Below are calculated values of the formation energy and net spin moment per atom for 13 crystals of space group P6_3/mmc that contain tin. The method throughout was PBE, run in VASP. The mean atomic mass is not a calculated result. It follows directly from the formula.

| crystal | formation energy (eV/atom) | net moment per atom (μB) | mean atomic mass (u) |
|---|---|---|---|
| Al4Fe3Sn6 | 0.10 | 0.00 | 76 |
| Co6Sn4C | -0.10 | 0.00 | 76 |
| Fe6Sn4C | 0.01 | 0.00 | 75 |
| Ti3V3Sn5 | -0.12 | 0.00 | 81 |
| ZrV2Sn3C5 | 0.45 | 0.00 | 55 |
| LaNi5Sn | -0.34 | 0.00 | 79 |
| TiZnSn | -0.10 | 0.28 | 77 |
| Nb2Cr2SnC3 | -0.05 | 0.41 | 56 |
| SrCo3Ni2Sn | 0.00 | 0.64 | 72 |
| PrAuSn | -0.81 | 0.72 | 152 |
| NaFeSn | 0.29 | 0.89 | 66 |
| Mn6Sn4C | -0.02 | 1.08 | 74 |
| LaFe5Sn | -0.04 | 1.49 | 77 |

The highest formation energy in the table belongs to ZrV2Sn3C5 (0.45 eV/atom), and the lowest to PrAuSn (-0.81 eV/atom). On the whole, crystals with a higher formation energy have a lower mean atomic mass. The tendency is not without exceptions. It does not hold for Al4Fe3Sn6 against Nb2Cr2SnC3: formation energy 0.10 eV/atom against -0.05 eV/atom, but mean atomic mass 76 u against 56 u, so the mean atomic mass of Al4Fe3Sn6 is higher.